Calculated here with PBE in Quantum ESPRESSO 7.5: defect formation energy and maximum gap near the Fermi level of 6 point defects in crystals that contain sulfur, one row per crystal.

| crystal | crystal structure | defect | defect formation energy (eV) | max. gap near the Fermi level (eV) |
|---|---|---|---|---|
| Sn4SeS7 | R3m | F interstitial, cell of 25 atoms | -1.218 | 0.64 |
| BaFe2S4 | I4/m | Ba vacancy, cell of 27 atoms | 5.573 | 0.31 |
| CdZnS2 | Pm | Zn-on-S antisite (site 5 of 6), cell of 24 atoms | 3.933 | 0.95 |
| SnPb2SeS2 | P3m1 | S-on-Pb antisite (next to 3 S and 3 Se), cell of 24 atoms | 2.253 | 0.29 |
| RbLaS2 | R-3m | Rb vacancy, −2% biaxial strain in the (0001) plane, cell of 27 atoms | 3.368 | 2.71 |
| ZnCdSeS | P3m1 | Cd interstitial, +1% biaxial strain in the (0001) plane, cell of 37 atoms | 2.272 | 0.64 |

The Rb vacancy in RbLaS2 has the largest maximum gap near the Fermi level of the set, 2.71 eV, while the smallest maximum gap near the Fermi level is that of the S-on-Pb antisite in SnPb2SeS2, 0.29 eV. Knowing the defect formation energy of a crystal here says little about its maximum gap near the Fermi level.